## Calculated formation energy and mean nearest-neighbour distance of crystals of space group Imm2 that contain carbon

The following table holds the formation energy and mean nearest-neighbour distance of 9 crystals of space group Imm2 that contain carbon. The values come from calculations in UPET 0.3.1 with PET-MAD-S 1.6. Unlike the other columns, the mean atomic mass comes directly from the formula.

| crystal | formation energy (eV/atom) | mean atomic mass (u) | mean nearest-neighbour distance (Å) |
|---|---|---|---|
| TiNb2CN2 | -1.261 | 45.62 | 2.160 |
| Ta3WMoC5 | -0.376 | 88.27 | 2.196 |
| Si4GeC5 | -0.202 | 24.50 | 1.894 |
| ZrSi4C5 | -0.199 | 26.36 | 1.908 |
| WMo3C4 | -0.199 | 64.97 | 2.192 |
| Nb2Si3C5 | 0.012 | 33.01 | 1.936 |
| Si2C | 0.058 | 22.73 | 1.977 |
| Si3Ge2C | 0.156 | 40.25 | 2.075 |
| Mo2Si3C5 | 0.232 | 33.62 | 1.914 |

In the table, the mean nearest-neighbour distance of Ta3WMoC5 (2.196 Å) is the largest, and that of Si4GeC5 (1.894 Å) the smallest. Ordering the crystals by mean atomic mass shows that the mean nearest-neighbour distance is generally larger where the mean atomic mass is higher. ZrSi4C5 and Si2C depart from this tendency. The mean atomic mass of ZrSi4C5 is higher (26.36 u against 22.73 u), but its mean nearest-neighbour distance is smaller (1.908 Å against 1.977 Å).